For 12 films that contain germanium we have calculated the surface energy and mean nearest-neighbour distance with PET-OMAD-S, using UPET 0.3.1, and the results are collected in the following table.

```
crystal            crystal structure    film  surface energy (J/m²)  mean nearest-neighbour distance (Å)
Zr2TaGe2(100)                 P4/mbm   6.9 Å                   2.32                               2.6597
WGe2(110)                     I4/mmm  11.7 Å                   1.66                               2.6089
Rh2SiGe(010)                  Pmc2_1  19.3 Å                   2.40                               2.3801
HfTiGe2(010)                  P2_1/m   7.6 Å                   1.66                               2.5809
YAuGe(11-20)                  P6_3mc   6.7 Å                   1.33                               2.7225
TiVSi3Ge(100)                     C2   8.3 Å                   1.92                               2.4831
TiPtGe(110)             half-Heusler   6.3 Å                   2.00                               2.5022
Ge4SnTe2S3(11-20)                R3m   8.1 Å                   0.23                               2.5404
YGe3(001)                       Cmcm   7.8 Å                   1.08                               2.5850
CaBe2Ge2(100)                 P4/nmm  12.1 Å                   0.97                               2.4419
PtGe2(010)                      Pnnm   6.2 Å                   1.22                               2.4657
ZrGeO4(001)                   I4_1/a  10.7 Å                   1.07                               1.8341
```

The highest surface energy in the table belongs to Rh2SiGe(010) (2.40 J/m²), the lowest to Ge4SnTe2S3(11-20) (0.23 J/m²). If one sorts the table by surface energy, the mean nearest-neighbour distance shows no clear pattern along the list. For YGe3(001) the surface energy is 1.08 J/m², for ZrGeO4(001) it is 1.07 J/m², hardly different. The mean nearest-neighbour distance of the two, 2.5850 Å and 1.8341 Å, differs clearly.